The maximum shift of a host atom and outward shift of the neighbours of selected point defects in crystals that contain nitrogen, as calculated

For 14 point defects in crystals that contain nitrogen, we report the maximum shift of a host atom and outward shift of the neighbours as obtained from calculations with GFN1-xTB, run in tblite.

| crystal | crystal structure | defect | max. shift of a host atom (Å) | mean outward shift of neighbours (Å) |
|---|---|---|---|---|
| In4AsN3 | P-43m | As vacancy, cell of 31 atoms | 0.44 | −0.44 |
| In6P5N | C222 | P vacancy (site 1 of 3), cell of 23 atoms | 0.54 | −0.34 |
| Si5GeN8 | Pm | N vacancy (site 3 of 8), cell of 41 atoms | 0.45 | −0.17 |
| GaN | wurtzite | N vacancy, +3.6% biaxial strain in the (0001) plane, cell of 35 atoms | 0.19 | −0.17 |
| Si2GeN4 | Pm | Si-on-Ge antisite (site 2 of 2), cell of 28 atoms | 0.11 | −0.11 |
| Ti2VCN2 | P3m1 | N vacancy (next to 3 Ti and 3 V), cell of 23 atoms | 0.10 | −0.05 |
| Ti4CN3 | P4/mmm | C vacancy, cell of 31 atoms | 0.04 | −0.04 |
| ZrTi7N4 | Amm2 | N vacancy (site 1 of 3), cell of 23 atoms | 0.13 | −0.03 |
| HfTi3C2N2 | Pmm2 | N vacancy (site 1 of 2), cell of 31 atoms | 0.03 | −0.01 |
| B5P4N | Cm | B vacancy (site 3 of 5), cell of 29 atoms | 0.39 | 0.10 |
| Al2Ga4As5N | Pm | As-on-Ga antisite (site 1 of 4), cell of 24 atoms | 0.59 | 0.10 |
| InN | I4/mmm | In vacancy, −2.4% biaxial strain in the (001) plane, cell of 31 atoms | 0.24 | 0.10 |
| HfTi4C2N3 | Cm | Ti vacancy (site 1 of 4), cell of 29 atoms | 0.14 | 0.11 |
| Ga4As3N | P-43m | As-on-Ga antisite, cell of 32 atoms | 0.52 | 0.52 |

The maximum shifts of a host atom do not follow the outward shifts of the neighbours in any clear way across this set. The outward shift of the neighbours is largest for the As-on-Ga antisite in Ga4As3N, with 0.52 Å, and smallest for the As vacancy in In4AsN3, with −0.44 Å. Taken together, the 3 crystals in the table that contain indium reach a mean outward shift of the neighbours of −0.23 Å, while the others average 0.02 Å.